Below you find the formation energy and mean nearest-neighbour distance of 12 crystals of space group Imm2. None of these values were measured. They were calculated with PBEsol in VASP 6.6.1. One column is different from the others. The mean atomic mass comes from the formula, not from the calculations.

| crystal | mean atomic mass (u) | formation energy (eV/atom) | mean nearest-neighbour distance (Å) |
|---|---|---|---|
| Si2GeSnSe8 | 73.27 | -0.0619 | 2.4458 |
| LiCuB2C2 | 19.35 | -0.0814 | 1.7530 |
| Al2AsP | 39.96 | -0.0981 | 2.5565 |
| GaIn4Sb3P2 | 95.62 | -0.1170 | 2.5650 |
| AlIn2Sb2As | 95.84 | -0.1252 | 2.6655 |
| Zn2Hg3Te4Se | 132.19 | -0.2491 | 2.6433 |
| In4Cu4Se7S | 81.15 | -0.4176 | 2.4119 |
| TiCr3N2 | 38.64 | -0.7116 | 1.9116 |
| SrSi6N8 | 24.55 | -1.2645 | 1.7805 |
| TiTaVN3 | 53.63 | -1.4324 | 2.0866 |
| Hf2Pb4Sb2O13 | 77.97 | -2.0767 | 2.0756 |
| Hf2WSiO8 | 58.07 | -2.8474 | 1.8912 |

Let us start with the mean nearest-neighbour distance. AlIn2Sb2As has the largest mean nearest-neighbour distance in the table, at 2.6655 Å. LiCuB2C2 has the smallest, at 1.7530 Å. There is a tendency in the table. Crystals with a larger mean nearest-neighbour distance generally show a higher mean atomic mass. It holds for most crystals, but not necessarily for all. Here is one exception. The mean nearest-neighbour distance of Al2AsP is 2.5565 Å, and that of Hf2Pb4Sb2O13 is 2.0756 Å. So Al2AsP has the larger mean nearest-neighbour distance. But the mean atomic mass of Al2AsP is lower: 39.96 u, compared with 77.97 u for Hf2Pb4Sb2O13.